### Table of band gap, effective hole mass and effective electron mass for crystals that contain phosphorus

Below are calculated values of the band gap, effective hole mass and effective electron mass for 10 crystals that contain phosphorus. The method is PBE, and the program is GPAW. The structures used here come from an earlier relaxation with r2SCAN.

```
crystal    structure  band gap (eV)  hole mass (mₑ)  electron mass (mₑ)
In7As2P5          C2            0.3             0.1               0.026
AlGaSbP        I-4m2            0.4             0.1               0.086
Sc2BeP2S       P-6m2            0.4             0.4               0.603
BeAl2P2S       P-6m2            0.5             0.4               0.356
B2PN            P3m1            0.6             0.3               0.410
CdP2          I4_122            0.6             0.5               0.303
AlIn2AsP2       P3m1            0.7             0.1               0.069
AlB2PN2        I-4m2            1.1             0.4               0.356
ZrP2S6          Fdd2            2.0             1.5               1.649
HfP2S6          Fdd2            2.3             1.5               1.585
```

The effective hole mass and the band gap tend to rise together. Where the effective hole mass is larger, the band gap is mostly larger too. Sc2BeP2S does not fit the pattern when set beside AlIn2AsP2. Its effective hole mass is larger (0.4 mₑ against 0.1 mₑ). Its band gap is smaller (0.4 eV against 0.7 eV). The same holds for CdP2 and AlB2PN2. The effective hole mass of CdP2 is 0.5 mₑ, and that of AlB2PN2 is 0.4 mₑ. So CdP2 has the larger effective hole mass. But the band gap of CdP2 is smaller, with 0.6 eV against 1.1 eV. Among the crystals, 4 contain sulfur. Their mean band gap is 1.3 eV, against 0.6 eV for the rest. At the top of the range in band gap stands HfP2S6, with 2.3 eV. At the bottom stands In7As2P5, with 0.3 eV.

As is usual for PBE, the calculated band gaps are likely smaller than measured ones.